# Density, mean nearest-neighbour distance and minimum direct gap for crystals that contain fluorine

The table lists the density, mean nearest-neighbour distance and minimum direct gap of 9 crystals that contain fluorine, calculated with AM05 in ABINIT. Unlike the other columns, the mean atomic mass needs no calculation and follows from the formula.

| crystal | structure | density (g/cm³) | mean atomic mass (u) | mean nearest-neighbour distance (Å) | minimum direct gap (eV) |
|---|---|---|---|---|---|
| ScF3 | ReO3 type | 2.6 | 25 | 2.0188 | 6.708 |
| KBaF3 | cubic perovskite | 3.8 | 47 | 2.5284 | 4.509 |
| BaNaF3 | cubic perovskite | 4.8 | 43 | 2.2902 | 6.124 |
| SnF2 | fluorite | 5.3 | 52 | 2.5244 | 3.423 |
| BaLiF3 | cubic perovskite | 5.3 | 40 | 2.1613 | 6.642 |
| BaAgF3 | cubic perovskite | 5.4 | 60 | 2.4466 | 2.070 |
| RbHgF3 | cubic perovskite | 6.0 | 69 | 2.4752 | 2.801 |
| CdF2 | fluorite | 6.3 | 50 | 2.3410 | 3.491 |
| PbF2 | fluorite | 7.8 | 82 | 2.5679 | 4.550 |

At the two ends of the minimum direct gap range are ScF3, with 6.708 eV, and BaAgF3, with 2.070 eV. The minimum direct gap and the mean atomic mass tend to move in opposite directions: where the minimum direct gap is larger, the mean atomic mass is usually lower. The tendency does not hold for PbF2 and SnF2. With a minimum direct gap of 4.550 eV against 3.423 eV, PbF2 still has a mean atomic mass of 82 u, which is higher than the 52 u of SnF2.